**Computed elastic constant C33 and minimum optical phonon frequency of selected crystals of three elements**

The elastic constant C33 and minimum optical phonon frequency given here for 9 crystals of three elements are calculated values (PBEsol, VASP).

```
crystal   structure  C33 (GPa)  min. optical phonon at Γ (cm⁻¹)
Ta2WMo3      P4/mmm        457                            84.79
YZrN2          R-3m        414                           161.86
NiCu2Ru      I4/mmm        247                           168.39
Al3P2N        I-4m2        128                           119.58
CdHgS2         P3m1         94                            32.74
SiGe2Pb       P-4m2         85                            50.04
PbBrF        P4/nmm         48                            42.82
Cs5Br4Cl       I4/m         31                            32.61
Cs3I2Br      I4/mmm         27                            16.00
```

Among the listed crystals, the elastic constant C33 is highest for Ta2WMo3 (457 GPa) and lowest for Cs3I2Br (27 GPa). For most pairs of crystals in the table, the one with the higher minimum optical phonon frequency also has the higher elastic constant C33.

Compared with Ta2WMo3, NiCu2Ru has a higher minimum optical phonon frequency (168.39 cm⁻¹ against 84.79 cm⁻¹) and nevertheless a lower elastic constant C33 (247 GPa against 457 GPa). Averaged over the 3 crystals that contain bromine, the elastic constant C33 is 35 GPa, while the other crystals give a mean of 238 GPa.